Listed below are 10 crystals that contain oxygen with their maximum atomic spin moment and density, as obtained from mBEEF calculations in VASP.

```
crystal	structure	max. spin moment of an atom (μB)	density (g/cm³)
CuSiO3	R3c	0.649	5.520
GdGaO3	cubic perovskite	6.820	8.198
Mn2AlAgO4	I-42m	4.521	4.887
SrEuTi2O6	I-42m	6.604	6.010
MnAlCdAgO4	I-4	4.487	5.496
FeO	rock salt	3.689	6.105
MgFe3O4	Pm-3m	3.676	5.459
MgFeO2	P4/mmm	3.669	4.856
HfVO4	P-42_1m	1.089	7.331
Sr2ZrRuO6	I4/m	1.463	5.882
```

No clear relation between density and maximum atomic spin moment is seen in this table.